Using UPET 0.3.1 with PET-OMat-S, we computed the Poisson's ratio, elastic constant C13 and density of 15 crystals of space group R3 that contain oxygen, and the table reports the results.

| crystal | Poisson's ratio | C13 (GPa) | density (g/cm³) |
|---|---|---|---|
| Fe3SeO6 | 0.2084 | 26.8 | 5.03 |
| LaAl2BiO6 | 0.2465 | 62.8 | 7.38 |
| CrCuGe2O6 | 0.2807 | 79.9 | 5.76 |
| TiAl2BiO6 | 0.2896 | 81.2 | 6.36 |
| VAl2BiO6 | 0.2934 | 79.2 | 6.41 |
| LaFe2SbO6 | 0.2995 | 45.4 | 6.10 |
| LaTi2SbO6 | 0.3037 | 62.9 | 5.83 |
| Fe3TeO6 | 0.3165 | 72.4 | 5.52 |
| Sc2AlBiO6 | 0.3181 | 105.7 | 5.73 |
| BaTiFe2O6 | 0.3186 | 73.7 | 5.29 |
| Mg2WGeO6 | 0.3242 | 67.5 | 5.74 |
| HfTi2MnO6 | 0.3337 | 119.1 | 6.15 |
| TiFe2PbO6 | 0.3356 | 87.8 | 6.43 |
| ZrTi2MnO6 | 0.3457 | 124.8 | 4.87 |
| AlRu2BiO6 | 0.3949 | 164.0 | 7.64 |

Among these crystals, AlRu2BiO6 has the highest elastic constant C13, 164.0 GPa, and Fe3SeO6 the lowest, 26.8 GPa. Crystals with a higher Poisson's ratio tend to have a higher elastic constant C13 as well, although the trend is not strict.

An example that departs from the trend is Mg2WGeO6. Its Poisson's ratio of 0.3242 lies above the 0.2896 of TiAl2BiO6, yet its elastic constant C13 is lower: 67.5 GPa against 81.2 GPa. Taking only the 5 crystals that contain iron, the mean elastic constant C13 comes to 61.2 GPa. Over all other entries it is 94.7 GPa.